This table records the density, elastic constant C11 and elastic constant C44 calculated for 13 crystals of 5 elements. MACE 0.3.16 was used with MACE-MPA-0 throughout.

\begin{tabular}{lrrrr}
\hline
crystal & structure & density (g/cm³) & C11 (GPa) & C44 (GPa) \\
\hline
BaSrZrGeO6 & F-43m & 6.050 & 271 & 95.9 \\
Al2B2Sb2AsP & R3m & 4.312 & 151 & 33.2 \\
BaSrTiNbO6 & F-43m & 5.731 & 288 & 85.4 \\
BaZrHfSnO6 & R3m & 6.787 & 236 & 46.9 \\
MgCdGeSnO6 & R3 & 6.219 & 304 & 79.1 \\
In2Co3Cu3Ag3Pd & P3m1 & 8.503 & 134 & 21.9 \\
BaSrTiNbO6 & P4/nmm & 5.725 & 282 & 80.3 \\
AlGaIn2Cd2O8 & R3m & 6.196 & 194 & 29.9 \\
Li4TaV2BiO12 & R3 & 5.577 & 170 & 41.9 \\
YAlGaInO6 & R3 & 5.921 & 307 & 71.1 \\
ZrHfSiGeO8 & I-4 & 6.622 & 389 & 72.3 \\
BaSrCa2Sb2O & I4mm & 4.535 & 78 & 21.8 \\
LaLuScAlO6 & R3 & 6.185 & 262 & 44.0 \\
\hline
\end{tabular}

The elastic constant C44 tended to follow the elastic constant C11. Crystals whose elastic constant C11 was higher generally showed a higher elastic constant C44. One counterexample was YAlGaInO6, whose elastic constant C11 of 307 GPa was higher than that of BaSrZrGeO6, at 271 GPa. Its elastic constant C44, 71.1 GPa, was nevertheless lower than the 95.9 GPa found for BaSrZrGeO6. Averaged over the 3 crystals that contain germanium, the elastic constant C11 was 321 GPa. For the rest it was 210 GPa. The calculated elastic constant C11 was highest for ZrHfSiGeO8 (389 GPa) and lowest for BaSrCa2Sb2O (78 GPa).